### Data set: electron affinity and minimum direct gap of films that contain sulfur

This table lists the electron affinity and minimum direct gap of 6 films that contain sulfur. We calculate all values with WC in SIESTA. The calculations start from structures already relaxed with r2SCAN.

\begin{tabular}{lrrrr}
\hline
crystal & crystal structure & film & electron affinity (eV) & minimum direct gap (eV) \\
\hline
Mg2SnS3(10-10) & P-3m1 & 9.8 Å & 3.0 & 1.11 \\
BaS(11-20) & NiAs type & 8.7 Å & 1.8 & 1.99 \\
MgCd2S3(100) & Pmn2\_1 & 4.1 Å & 3.5 & 2.79 \\
TaAgS3(110) & Cmcm & 6.5 Å & 5.1 & 0.56 \\
Cd6TeS5(100) & C2 & 18.9 Å & 4.4 & 1.20 \\
ZnIn4P4S(11-20) & R3m & 6.2 Å & 4.5 & 0.73 \\
\hline
\end{tabular}

- The minimum direct gap and the electron affinity tend to move in opposite directions: a larger minimum direct gap usually comes with a smaller electron affinity.
- MgCd2S3(100) and Mg2SnS3(10-10) run against this tendency: MgCd2S3(100) has the larger minimum direct gap (2.79 eV against 1.11 eV), yet its electron affinity is larger (3.5 eV against 3.0 eV).
- The minimum direct gap ranges from 0.56 eV for TaAgS3(110) to 2.79 eV for MgCd2S3(100).